The table below gives the maximum zone-centre phonon frequency without LO shift, density and mean nearest-neighbour distance of 10 crystals that contain arsenic. I calculated all values with PET-MAD-S 1.6 in UPET.

| crystal | max. phonon at Γ, no LO shift (cm⁻¹) | density (g/cm³) | mean nearest-neighbour distance (Å) |
|---|---|---|---|
| Al4As3P (R3m) | 440 | 3.4 | 2.43 |
| AlGa2AsP2 (Imm2) | 420 | 4.0 | 2.38 |
| Al3Sb2As (I-4m2) | 350 | 4.1 | 2.59 |
| LaAsS3 (P2_1/m) | 390 | 4.5 | 2.38 |
| Ge3As4 (P6_3/m) | 271 | 4.5 | 2.47 |
| Ga5InAs2N4 (P3m1) | 663 | 6.0 | 2.05 |
| Nb4AsP3 (Cm) | 376 | 6.8 | 2.55 |
| SrPd2As2 (I4/mmm) | 192 | 7.5 | 2.71 |
| NbMoAs2 (P2_1/m) | 276 | 8.2 | 2.54 |
| TaWMo2As6 (Cm) | 295 | 9.2 | 2.53 |

Ga5InAs2N4 has the highest maximum zone-centre phonon frequency without LO shift in the table, at 663 cm⁻¹, while SrPd2As2 has the lowest, at 192 cm⁻¹. Crystals with a higher maximum zone-centre phonon frequency without LO shift mostly have a smaller mean nearest-neighbour distance. The tendency does not hold for Al3Sb2As and Ge3As4. The maximum zone-centre phonon frequency without LO shift is 350 cm⁻¹ for Al3Sb2As and 271 cm⁻¹ for Ge3As4, so it is higher for Al3Sb2As, whereas the mean nearest-neighbour distance of Al3Sb2As (2.59 Å) is larger than that of Ge3As4 (2.47 Å). Nb4AsP3 and TaWMo2As6 also depart from the tendency. Although the maximum zone-centre phonon frequency without LO shift of Nb4AsP3 is higher, at 376 cm⁻¹ compared with 295 cm⁻¹ for TaWMo2As6, its mean nearest-neighbour distance (2.55 Å) is larger than that of TaWMo2As6 (2.53 Å).